**Maximum shift of a host atom and density of states near the Fermi level for a set of oxygen interstitials**

We ran r2SCAN calculations in VASP 6.6.1 for 11 oxygen interstitials and report their maximum shift of a host atom and density of states near the Fermi level in the following table.

| crystal | crystal structure | defect | max. shift of a host atom (Å) | DOS within 0.4 eV of the Fermi level (states/eV per atom) |
|---|---|---|---|---|
| Ti | hcp | O interstitial, cell of 37 atoms | 0.0 | 1.084 |
| IrO2 | P4_2/mnm | O interstitial, cell of 25 atoms | 0.7 | 0.454 |
| ZrZn | CsCl type | O interstitial, cell of 33 atoms | 0.4 | 0.428 |
| ZrTiH4 | C2/m | O interstitial, cell of 25 atoms | 2.3 | 0.345 |
| NbSiC2 | P6_3mc | O interstitial, cell of 33 atoms | 0.1 | 0.336 |
| Al5Cu | P-3m1 | O interstitial, cell of 25 atoms | 0.2 | 0.320 |
| WMo7N8 | Cm | O interstitial, cell of 33 atoms | 0.6 | 0.287 |
| HfTiCN | R3m | O interstitial, cell of 29 atoms | 0.3 | 0.232 |
| ReB2 | P6_3/mmc | O interstitial, cell of 55 atoms | 0.5 | 0.192 |
| Hf4C3N | Pm-3m | O interstitial, cell of 33 atoms | 0.3 | 0.151 |
| WMoSi4 | P2_1/m | O interstitial, cell of 25 atoms | 0.3 | 0.138 |

For these crystals, knowing the maximum shift of a host atom tells you little about the density of states near the Fermi level. Of all entries, the O interstitial in ZrTiH4 has the largest maximum shift of a host atom (2.3 Å), while the O interstitial in Ti has the smallest (0.0 Å).